# Band gap and density of crystals that contain yttrium

Values of band gap and density for 12 crystals that contain yttrium are given below. They were calculated with VASP at the PBE level. Mean atomic masses are given from the formula and are not calculation results.

| crystal | band gap (eV) | mean atomic mass (u) | density (g/cm³) |
|---|---|---|---|
| YZr2Hf (Pmm2) | 0.000 | 112.46 | 7.492 |
| YGa3Te4 (I422) | 0.000 | 101.06 | 6.199 |
| Y2In (P6_3/mmc) | 0.000 | 97.54 | 5.679 |
| GdYO2 (R3m) | 0.000 | 69.54 | 6.069 |
| Y2GaInO6 (P-6m2) | 2.170 | 45.83 | 5.576 |
| LaYNb2O8 (C2) | 3.795 | 45.13 | 5.587 |
| LaYNi2O6 (P4/mmm) | 0.000 | 44.12 | 6.740 |
| La2YAl3O9 (P-3m1) | 3.227 | 39.44 | 6.066 |
| YScO3 (cubic perovskite) | 2.359 | 36.37 | 4.655 |
| Y3Ti2AlO9 (P-3m1) | 0.000 | 35.56 | 5.223 |
| YAlO3 (Pnma) | 5.639 | 32.78 | 5.215 |
| YSc2Al3O9 (Cmmm) | 1.606 | 26.92 | 4.496 |

- For YZr2Hf the density is 7.492 g/cm³, the highest value here. For YSc2Al3O9 it is 4.496 g/cm³, the lowest value.
- A higher density tends to go with a higher mean atomic mass. This is a tendency, not a strict rule.
- An exception: LaYNi2O6 has a higher density than Y2In (6.740 g/cm³ against 5.679 g/cm³), yet its mean atomic mass of 44.12 u is lower than the 97.54 u of Y2In.
- The volume per atom of Y2In is 28.52 Å³, against 10.87 Å³ for LaYNi2O6. This explains why Y2In is less dense despite its heavier atoms. Density is mean atomic mass over volume per atom.
- Y2In and Y2GaInO6 are close in density (5.679 g/cm³, 5.576 g/cm³) but not in mean atomic mass (97.54 u, 45.83 u).